### Calculated density of states near the Fermi level and work function for films with (0001) faces

The density of states near the Fermi level and work function of 6 films with (0001) faces were calculated with WC, using SIESTA 5.4.2, and are collected in the table. Before these calculations, all structures were relaxed with PBEsol.

| crystal | crystal structure | film | DOS within 0.2 eV of the Fermi level (states/eV per atom) | work function (eV) |
|---|---|---|---|---|
| Co3Mo(0001) | P6_3/mmc | 4.0 Å | 1.27 | 4.77 |
| Fe3Sn(0001) | P6_3/mmc | 8.5 Å | 0.81 | 4.42 |
| Fe2O3(0001) | R-3c | 6.6 Å | 0.72 | 3.82 |
| NiPt2(0001) | CdI2 type | 12.9 Å | 1.50 | 5.47 |
| Ge(0001) | P6_3/mmc | 12.4 Å | 0.44 | 4.02 |
| GaCo3(0001) | P6_3/mmc | 4.0 Å | 1.23 | 4.71 |

Across the table, work function and density of states near the Fermi level tend to increase together: crystals with a larger work function mostly have a higher density of states near the Fermi level. The tendency does not hold for Ge(0001) relative to Fe2O3(0001): with 4.02 eV against 3.82 eV, Ge(0001) has the larger work function, but its density of states near the Fermi level of 0.44 states/eV per atom is lower than that of Fe2O3(0001), 0.72 states/eV per atom. The lowest density of states near the Fermi level in the table is that of Ge(0001) (0.44 states/eV per atom), and the highest density of states near the Fermi level is that of NiPt2(0001) (1.50 states/eV per atom).